Results for crystals of space group P3m1: longitudinal speed of sound, elastic constant C11, elastic constant C12 and minimum optical phonon frequency

For 8 crystals of space group P3m1, the longitudinal speed of sound, elastic constant C11, elastic constant C12 and minimum optical phonon frequency were calculated with PET-OMat-S, using UPET 0.3.1, and are collected in the table below.

| crystal | longitudinal speed of sound (km/s) | C11 (GPa) | C12 (GPa) | min. optical phonon at Γ (cm⁻¹) |
|---|---|---|---|---|
| Cd2TeSe | 3.2 | 58 | 31.4 | 31.52 |
| InAgSn | 2.8 | 65 | 41.9 | 37.60 |
| Co2NCl | 4.8 | 125 | 84.3 | 85.77 |
| NiSnN2 | 5.4 | 233 | 128.4 | 73.80 |
| TiNb3Co8 | 6.0 | 347 | 129.9 | 51.61 |
| SiC2 | 12.6 | 500 | 132.8 | 226.13 |
| Zr2NbCN2 | 7.7 | 421 | 142.4 | 119.78 |
| Ni7Si2Ge2 | 5.5 | 281 | 183.1 | 44.10 |

The elastic constant C11 mostly follows the elastic constant C12: crystals with a higher elastic constant C12 generally show a higher elastic constant C11. An exception can be seen in Ni7Si2Ge2 and SiC2. With an elastic constant C12 of 183.1 GPa against 132.8 GPa, Ni7Si2Ge2 has the higher elastic constant C12, and still its elastic constant C11 is lower: 281 GPa against 500 GPa for SiC2. The elastic constant C12 ranges from 31.4 GPa for Cd2TeSe to 183.1 GPa for Ni7Si2Ge2.